In this example we look at 13 point defects in crystals that contain oxygen. For each of them the table gives the outward shift of the neighbours and maximum gap near the Fermi level, all calculated with PBEsol using VASP 6.6.1.

```
crystal     crystal structure                                                                 defect  mean outward shift of neighbours (Å)  max. gap near the Fermi level (eV)
Ti2SnPb3O9                 Pm                             Pb vacancy (site 2 of 3), cell of 29 atoms                                  0.21                                 1.4
AlGa2InO6                  R3                              O vacancy (site 2 of 2), cell of 39 atoms                                 -0.05                                 2.0
MgZn2O3                  P3m1                              O vacancy (site 6 of 6), cell of 35 atoms                                 -0.22                                 1.5
Al2GaInO6                  R3                      In-on-Al antisite (site 1 of 2), cell of 40 atoms                                  0.16                                 3.1
Zn2CdO3                    Cm                      Zn-on-Cd antisite (site 2 of 2), cell of 36 atoms                                 -0.18                                 0.2
ZrHfGe2O8                 I-4                              O vacancy (site 1 of 2), cell of 23 atoms                                 -0.35                                 2.7
SnSiO4                   Cmmm  Si vacancy, +1.5% biaxial strain in the (010) plane, cell of 23 atoms                                  0.25                                 1.9
TiO2                   P6_422                                            O vacancy, cell of 26 atoms                                 -0.16                                 2.7
ZnAl4CdO8                  Cm                              O vacancy (site 8 of 8), cell of 27 atoms                                 -0.10                                 2.2
MgSiO3                   Pnma                                           Si vacancy, cell of 39 atoms                                  0.16                                 5.6
Mg3ZnO4                  C2/m                             Mg vacancy (site 1 of 2), cell of 31 atoms                                  0.15                                 3.3
Li2ZrWO6                   R3                                     Li-on-W antisite, cell of 40 atoms                                  0.17                                 2.5
ZrHfTi2O8                  Pm                             Ti vacancy (site 1 of 2), cell of 23 atoms                                  0.32                                 2.4
```

Reading down the column, we find that the maximum gap near the Fermi level is largest for the Si vacancy in MgSiO3, at 5.6 eV, and smallest for the Zn-on-Cd antisite in Zn2CdO3, at 0.2 eV. It is worth checking whether the maximum gap near the Fermi level and the outward shift of the neighbours are related, but in this table there is no clear connection between them. The mean maximum gap near the Fermi level is 3.5 eV for the 3 crystals that contain magnesium and 2.1 eV for the crystals that remain.